For 6 crystals of space group P-42m, the band gap, lattice parameter a and density given below were calculated at the PW91 level using VASP. Mean atomic mass is included as a quantity fixed by the formula, independent of the calculations.

```
crystal,band gap (eV),a (Å),density (g/cm³),mean atomic mass (u)
ScAl2GaN4,2.9,4.5441,3.9,28
ScAl2InN4,2.2,4.6261,4.4,34
Al2InBN4,1.9,4.4091,4.7,29
Al2GaInN4,1.8,4.5972,5.0,37
YAl2InN4,1.3,4.7130,4.8,39
Al2InAsN4,0.0,4.6572,4.8,37
```

Mean atomic mass and lattice parameter a broadly go together in this set, with a higher mean atomic mass usually matched by a larger lattice parameter a. Al2InBN4 and ScAl2GaN4 run against this tendency. The mean atomic mass of Al2InBN4 is higher (29 u against 28 u), yet its lattice parameter a is smaller (4.4091 Å against 4.5441 Å). In terms of lattice parameter a, YAl2InN4 (4.7130 Å) and Al2InBN4 (4.4091 Å) mark the two ends of the range. Whether all of these crystals can be made is not addressed by calculations of this type, and some of them are purely hypothetical.